**Crystals that contain lead: minimum direct gaps**

For 8 crystals that contain lead, the table gives the minimum direct gaps as calculated with PBEsol using GPAW. The column of mean atomic mass is taken from the formula of each crystal.

| crystal | structure | minimum direct gap (eV) | mean atomic mass (u) |
|---|---|---|---|
| BaHf2PbS6 | P4/mmm | 0.786 | 89 |
| SrSn2PbO6 | I-42m | 2.033 | 63 |
| PbBr2 | rutile | 2.528 | 122 |
| Ca2ZrPbO6 | P4/mmm | 1.612 | 47 |
| PbTiO3 | R32 | 0.414 | 61 |
| Pb2TeS | R3m | 1.181 | 144 |
| Mg2Pb2SeS3 | P3m1 | 1.782 | 80 |
| TlPbI2Cl | P4/mmm | 1.007 | 140 |

At 2.528 eV, the minimum direct gap of PbBr2 is the largest in the table. That of PbTiO3, at 0.414 eV, is the smallest. The mean atomic mass and the minimum direct gap vary here without a clear connection.